Calculated net spin moment per atom and lattice parameter a of crystals of space group P-6m2

In this exercise we work with 6 crystals of space group P-6m2, whose net spin moment per atom and lattice parameter a were computed at the r2SCAN+rVV10 level in the unnamed plane-wave code.

```
crystal,net moment per atom (μB),a (Å)
VBiSe4,0.171,3.5659
VAsSe4,0.167,3.3920
NbReS4,0.060,3.2876
MnBrN,1.333,3.5184
LaVSe4,0.340,4.0228
VSbSe4,0.169,3.5161
```

Lattice parameter a and net spin moment per atom tend to move together here, a larger lattice parameter a mostly coming with a larger net spin moment per atom. Compare VBiSe4 with MnBrN. With 3.5659 Å against 3.5184 Å, VBiSe4 has the larger lattice parameter a, and still its net spin moment per atom is smaller: 0.171 μB against 1.333 μB. Going down a group for a single element gives the series VAsSe4 0.167 μB, VSbSe4 0.169 μB, VBiSe4 0.171 μB, along which the net spin moment per atom increases at every step.